Below are the lattice parameter a, shear modulus and maximum zone-centre phonon frequency without LO shift of 7 crystals of space group Pmmm that contain molybdenum. None of these values is measured: each was calculated with PET-OMAD-S, using UPET. Some of the crystals considered here are hypothetical, and calculations of this sort do not reveal which of them could be made.

| crystal | a (Å) | shear modulus (GPa) | max. phonon at Γ, no LO shift (cm⁻¹) |
|---|---|---|---|
| ZrMoSi2 | 3.4741 | 69.4 | 431.2 |
| ZrMoO4F2 | 3.8835 | 67.4 | 897.4 |
| Ti2NbAl12Mo | 3.8049 | 81.4 | 358.2 |
| HfMoO4F2 | 3.8743 | 72.3 | 900.8 |
| MoSnO4F2 | 3.8098 | 69.0 | 926.1 |
| TiTaMo2 | 3.1710 | 45.2 | 287.7 |
| TaW2Mo | 3.1732 | 96.2 | 248.5 |

There is a general tendency for the lattice parameter a to rise with the maximum zone-centre phonon frequency without LO shift: a higher maximum zone-centre phonon frequency without LO shift mostly goes with a larger lattice parameter a. MoSnO4F2 and ZrMoO4F2 go against this tendency. The maximum zone-centre phonon frequency without LO shift is higher for MoSnO4F2 (926.1 cm⁻¹) than for ZrMoO4F2 (897.4 cm⁻¹), whereas the lattice parameter a of MoSnO4F2, 3.8098 Å, is smaller than that of ZrMoO4F2, 3.8835 Å. At the top of the range for maximum zone-centre phonon frequency without LO shift is MoSnO4F2, with 926.1 cm⁻¹. At the bottom is TaW2Mo, with 248.5 cm⁻¹. Of the crystals in the table, 3 contain oxygen. Their mean maximum zone-centre phonon frequency without LO shift is 908.1 cm⁻¹, whereas that of the rest is 331.4 cm⁻¹.